Using PET-OMat-S as implemented in UPET 0.3.1, the mean nearest-neighbour distance and surface energy were calculated for 15 films that contain germanium. The results are shown below.

```json
[
  {"crystal": "ZrGeO4(001)", "crystal structure": "I4_1/a", "film": "5.3 Å", "mean nearest-neighbour distance (Å)": 1.85, "surface energy (J/m²)": 0.82},
  {"crystal": "MgGeN2(11-20)", "crystal structure": "R-3m", "film": "5.9 Å", "mean nearest-neighbour distance (Å)": 1.94, "surface energy (J/m²)": 1.60},
  {"crystal": "MoGeC2(11-20)", "crystal structure": "P3m1", "film": "8.0 Å", "mean nearest-neighbour distance (Å)": 1.95, "surface energy (J/m²)": 1.71},
  {"crystal": "Cu2GeS3(010)", "crystal structure": "Cc", "film": "5.6 Å", "mean nearest-neighbour distance (Å)": 2.24, "surface energy (J/m²)": 0.36},
  {"crystal": "Ni2SiGe(010)", "crystal structure": "P2_1/m", "film": "6.8 Å", "mean nearest-neighbour distance (Å)": 2.28, "surface energy (J/m²)": 1.50},
  {"crystal": "FeGe(001)", "crystal structure": "P2_13", "film": "9.3 Å", "mean nearest-neighbour distance (Å)": 2.38, "surface energy (J/m²)": 1.24},
  {"crystal": "SrNi2Ge2(100)", "crystal structure": "I4/mmm", "film": "6.3 Å", "mean nearest-neighbour distance (Å)": 2.50, "surface energy (J/m²)": 0.93},
  {"crystal": "SiGe2Pb(11-20)", "crystal structure": "P3m1", "film": "10.6 Å", "mean nearest-neighbour distance (Å)": 2.52, "surface energy (J/m²)": 0.55},
  {"crystal": "TiTaSiGe(010)", "crystal structure": "Cm", "film": "5.4 Å", "mean nearest-neighbour distance (Å)": 2.52, "surface energy (J/m²)": 1.59},
  {"crystal": "VGe2Sb(11-20)", "crystal structure": "R3m", "film": "3.6 Å", "mean nearest-neighbour distance (Å)": 2.55, "surface energy (J/m²)": 0.60},
  {"crystal": "NbGe2(11-20)", "crystal structure": "P6_222", "film": "3.3 Å", "mean nearest-neighbour distance (Å)": 2.56, "surface energy (J/m²)": 1.37},
  {"crystal": "Hf2Si3Ge(100)", "crystal structure": "C2", "film": "6.6 Å", "mean nearest-neighbour distance (Å)": 2.62, "surface energy (J/m²)": 1.61},
  {"crystal": "HfCuGe(001)", "crystal structure": "I4/mmm", "film": "13.3 Å", "mean nearest-neighbour distance (Å)": 2.63, "surface energy (J/m²)": 1.57},
  {"crystal": "Zr3Ti3SiGe2(10-10)", "crystal structure": "P-62m", "film": "12.1 Å", "mean nearest-neighbour distance (Å)": 2.67, "surface energy (J/m²)": 1.93},
  {"crystal": "LaTiGe2(001)", "crystal structure": "Cmcm", "film": "4.1 Å", "mean nearest-neighbour distance (Å)": 2.71, "surface energy (J/m²)": 1.14}
]
```

- Of the crystals in the table, LaTiGe2(001) has the largest mean nearest-neighbour distance, 2.71 Å, and ZrGeO4(001) the smallest, 1.85 Å.
- Knowing the surface energy of a crystal here tells us little about its mean nearest-neighbour distance.
- Look at MgGeN2(11-20) (surface energy 1.60 J/m², mean nearest-neighbour distance 1.94 Å) and HfCuGe(001) (surface energy 1.57 J/m², mean nearest-neighbour distance 2.63 Å): close in the one, clearly apart in the other.